### The mean nearest-neighbour distance and density of states near the Fermi level of films that contain tellurium

Here we turn to 9 films that contain tellurium, whose mean nearest-neighbour distance and density of states near the Fermi level were calculated with PBEsol. All calculations were made in VASP 6.6.1, and the table below sets out the results.

```json
[
  {"crystal": "PtReTe2S2(110)", "crystal structure": "Imm2", "film": "15.3 Å", "mean nearest-neighbour distance (Å)": 2.4299, "DOS within 0.2 eV of the Fermi level (states/eV per atom)": 0.411},
  {"crystal": "Ti7Te2S5(11-20)", "crystal structure": "–", "film": "11 Å, Te at the surface", "mean nearest-neighbour distance (Å)": 2.4689, "DOS within 0.2 eV of the Fermi level (states/eV per atom)": 0.747},
  {"crystal": "CrFeTe2(11-20)", "crystal structure": "P-3m1", "film": "6.0 Å", "mean nearest-neighbour distance (Å)": 2.5288, "DOS within 0.2 eV of the Fermi level (states/eV per atom)": 0.971},
  {"crystal": "NiTe(10-10)", "crystal structure": "–", "film": "14 Å, Te at the surface", "mean nearest-neighbour distance (Å)": 2.5799, "DOS within 0.2 eV of the Fermi level (states/eV per atom)": 0.609},
  {"crystal": "Nb5Te4(001)", "crystal structure": "I4/m", "film": "5.4 Å", "mean nearest-neighbour distance (Å)": 2.7105, "DOS within 0.2 eV of the Fermi level (states/eV per atom)": 0.742},
  {"crystal": "AgSbTe2(11-20)", "crystal structure": "R-3m", "film": "8.6 Å", "mean nearest-neighbour distance (Å)": 2.8222, "DOS within 0.2 eV of the Fermi level (states/eV per atom)": 0.180},
  {"crystal": "CdSnTe2(001)", "crystal structure": "–", "film": "13 Å, Cd at the surface", "mean nearest-neighbour distance (Å)": 2.9438, "DOS within 0.2 eV of the Fermi level (states/eV per atom)": 0.332},
  {"crystal": "HgTe(100)", "crystal structure": "I-4m2", "film": "8.8 Å", "mean nearest-neighbour distance (Å)": 2.9769, "DOS within 0.2 eV of the Fermi level (states/eV per atom)": 0.378},
  {"crystal": "Cd2SnPb3Te6(110)", "crystal structure": "–", "film": "10 Å, Cd at the surface", "mean nearest-neighbour distance (Å)": 3.0822, "DOS within 0.2 eV of the Fermi level (states/eV per atom)": 0.153}
]
```

- A higher density of states near the Fermi level mostly goes together with a smaller mean nearest-neighbour distance in this table, although some crystals depart from this.
- Compare CrFeTe2(11-20) with PtReTe2S2(110). The density of states near the Fermi level is 0.971 states/eV per atom for CrFeTe2(11-20) and 0.411 states/eV per atom for PtReTe2S2(110), so that of CrFeTe2(11-20) is higher. Even so, the mean nearest-neighbour distance of CrFeTe2(11-20), 2.5288 Å, is larger than that of PtReTe2S2(110), 2.4299 Å.
- The same kind of exception appears when HgTe(100) is set beside AgSbTe2(11-20). Here HgTe(100) has the higher density of states near the Fermi level (0.378 states/eV per atom, compared with 0.180 states/eV per atom), and yet its mean nearest-neighbour distance is larger (2.9769 Å, compared with 2.8222 Å).
- Of all the crystals in the table, CrFeTe2(11-20) has the highest density of states near the Fermi level, 0.971 states/eV per atom, and Cd2SnPb3Te6(110) the lowest, 0.153 states/eV per atom.